**Results on Debye temperature and elastic constant C13 for crystals of space group I4/mmm**

For 13 crystals of space group I4/mmm, Debye temperature and elastic constant C13 were calculated with UPET at the PET-OMat-S level, and the results are collected below.

| crystal | elastic Debye temperature (K) | C13 (GPa) |
|---|---|---|
| LaMn4Zn8 | 311.1 | -31.43 |
| BaLi2Se2 | 252.5 | 21.62 |
| Cu2Pb | 144.9 | 56.56 |
| WSi2 | 558.3 | 102.63 |
| Nb2VCN2 | 641.5 | 116.48 |
| TaAl2Ni | 251.1 | 131.42 |
| Fe2CoPt5 | 330.5 | 132.64 |
| Zr2Hf2NbN5 | 518.6 | 134.35 |
| Ti2NbN3 | 708.4 | 139.75 |
| Nb3V2N5 | 638.5 | 144.52 |
| TiNb2N3 | 593.4 | 148.85 |
| NiAgRu2 | 325.9 | 170.63 |
| Pd3Pt5 | 215.6 | 196.20 |

No clear connection between elastic constant C13 and Debye temperature appears in these results. The highest Debye temperature in the table belongs to Ti2NbN3, at 708.4 K, and the lowest to Cu2Pb, at 144.9 K. Averaged over the 5 crystals that contain niobium, the Debye temperature is 620.1 K, compared with 298.7 K for all others.